We calculated the density, mean nearest-neighbour distance and Young's modulus of 8 crystals that contain selenium with PET-OMat-S, using UPET, and collect the results in the table below. The column for the mean atomic mass contains values derived from the chemical formulae, not from the calculations.

| crystal | structure | density (g/cm³) | mean nearest-neighbour distance (Å) | Young's modulus (GPa) | mean atomic mass (u) |
|---|---|---|---|---|---|
| CdSn2Te2Se | P2_1/m | 6.3 | 3.0253 | 34.43 | 114 |
| NaLiCu2Se2 | P4mm | 4.8 | 2.6361 | 41.80 | 52 |
| MgZnCd2Se4 | Amm2 | 4.8 | 2.5651 | 48.47 | 79 |
| MgMnSe2 | P-4m2 | 3.7 | 2.5634 | 36.19 | 59 |
| Mg8Te3SeS4 | P3m1 | 3.0 | 2.5371 | 40.59 | 49 |
| ZnInAsSe | R3m | 5.2 | 2.5325 | 62.56 | 84 |
| ZnBe2CdTe2Se2 | Cm | 5.2 | 2.4024 | 70.11 | 76 |
| FeHSe2 | Pnnm | 6.3 | 1.8827 | 170.59 | 54 |

For the majority of entries, a crystal whose mean nearest-neighbour distance is larger than that of another has a lower Young's modulus. This trend is not without exceptions. NaLiCu2Se2 has a larger mean nearest-neighbour distance than MgMnSe2 (2.6361 Å against 2.5634 Å), yet its Young's modulus is higher (41.80 GPa against 36.19 GPa).

MgZnCd2Se4 and Mg8Te3SeS4 provide another counterexample, since MgZnCd2Se4 combines the larger mean nearest-neighbour distance of the two (2.5651 Å vs. 2.5371 Å) with a Young's modulus that is higher than that of Mg8Te3SeS4 (48.47 GPa vs. 40.59 GPa). Among the crystals considered, FeHSe2 has the highest Young's modulus (170.59 GPa), whereas CdSn2Te2Se has the lowest Young's modulus (34.43 GPa). Not every crystal treated here is necessarily one that can be made, since calculations of this kind do not show this, and some exist only on paper.